The table below lists the mean nearest-neighbour distance, electron affinity, surface energy and minimum direct gap of 12 films with (110) faces that contain phosphorus, all calculated with PBEsol in the unnamed code.

<table>
<tr><th>crystal</th><th>crystal structure</th><th>film</th><th>mean nearest-neighbour distance (Å)</th><th>electron affinity (eV)</th><th>surface energy (J/m²)</th><th>minimum direct gap (eV)</th></tr>
<tr><td>AlGaInP3(110)</td><td>C222_1</td><td>10.6 Å</td><td>2.3687</td><td>4.367</td><td>1.315</td><td>1.03</td></tr>
<tr><td>GaInP2(110)</td><td>Pmn2_1</td><td>7.1 Å</td><td>2.4135</td><td>3.468</td><td>0.999</td><td>1.06</td></tr>
<tr><td>GaP(110)</td><td>zinc blende</td><td>5.8 Å</td><td>2.3367</td><td>5.098</td><td>0.941</td><td>0.78</td></tr>
<tr><td>YPO4(110)</td><td>I4_1/amd</td><td>4.9 Å</td><td>1.6682</td><td>2.862</td><td>0.931</td><td>4.54</td></tr>
<tr><td>CuP2(110)</td><td>P2_1/c</td><td>3.5 Å</td><td>2.2259</td><td>4.534</td><td>0.866</td><td>0.56</td></tr>
<tr><td>Ga2AsP(110)</td><td>I-42d</td><td>5.9 Å</td><td>2.3651</td><td>4.975</td><td>0.836</td><td>0.51</td></tr>
<tr><td>BeSnP2(110)</td><td>I-42d</td><td>3.8 Å</td><td>2.1896</td><td>4.478</td><td>0.831</td><td>1.38</td></tr>
<tr><td>AlInP2(110)</td><td>Pmc2_1</td><td>10.4 Å</td><td>2.3770</td><td>3.962</td><td>0.720</td><td>1.50</td></tr>
<tr><td>InP(110)</td><td>zinc blende</td><td>22.8 Å</td><td>2.5340</td><td>4.306</td><td>0.694</td><td>0.86</td></tr>
<tr><td>In2PN(110)</td><td>Pmc2_1</td><td>6.6 Å</td><td>2.1830</td><td>4.324</td><td>0.677</td><td>1.04</td></tr>
<tr><td>GaPO4(110)</td><td>C222_1</td><td>5.0 Å</td><td>1.5959</td><td>3.905</td><td>0.497</td><td>4.48</td></tr>
<tr><td>Na2PS3(110)</td><td>C2/m</td><td>16.7 Å</td><td>2.2907</td><td>2.222</td><td>0.179</td><td>3.03</td></tr>
</table>

- In terms of electron affinity, Na2PS3(110) sits at the low end with 2.222 eV and GaP(110) at the high end with 5.098 eV.
- There is a rough trend that the electron affinity is smaller where the minimum direct gap is larger.
- The trend breaks for BeSnP2(110) and InP(110). BeSnP2(110) has a minimum direct gap of 1.38 eV and InP(110) one of 0.86 eV, yet the electron affinity is 4.478 eV for BeSnP2(110) and 4.306 eV for InP(110), so larger for BeSnP2(110).
- AlInP2(110) and GaInP2(110) also go against the trend: the minimum direct gap of AlInP2(110) is larger (1.50 eV against 1.06 eV), yet its electron affinity is larger (3.962 eV against 3.468 eV).